**Calculated maximum zone-centre phonon frequency without LO shift, mean nearest-neighbour distance and minimum optical phonon frequency for crystals of three elements**

The following 8 crystals of three elements were calculated with PBEsol in the unnamed code, and the table reports their maximum zone-centre phonon frequency without LO shift, mean nearest-neighbour distance and minimum optical phonon frequency.

| crystal | structure | max. phonon at Γ, no LO shift (cm⁻¹) | mean nearest-neighbour distance (Å) | min. optical phonon at Γ (cm⁻¹) |
|---|---|---|---|---|
| Ti4CN3 | Pmmm | 668.0 | 2.10 | 150.2 |
| TaW2Mo | P4/mmm | 234.6 | 2.75 | 149.8 |
| ScRh3C | Pm-3m | 442.8 | 2.19 | 131.2 |
| YRh3C | Pm-3m | 373.1 | 2.23 | 117.0 |
| YNbO4 | I4_1/a | 784.9 | 1.95 | 102.0 |
| BaNiIr2 | R3m | 240.8 | 2.60 | 45.4 |
| AlGa3Sb4 | Amm2 | 320.0 | 2.65 | 40.9 |
| Ce2ZrSe6 | P-3m1 | 204.6 | 2.81 | 29.5 |

Taken as a whole, the entries with a higher maximum zone-centre phonon frequency without LO shift show a smaller mean nearest-neighbour distance in most cases. One departure concerns AlGa3Sb4 and BaNiIr2. The maximum zone-centre phonon frequency without LO shift is 320.0 cm⁻¹ for AlGa3Sb4 and 240.8 cm⁻¹ for BaNiIr2, while the mean nearest-neighbour distance is 2.65 Å and 2.60 Å respectively, so the mean nearest-neighbour distance of AlGa3Sb4 is larger despite the higher maximum zone-centre phonon frequency without LO shift.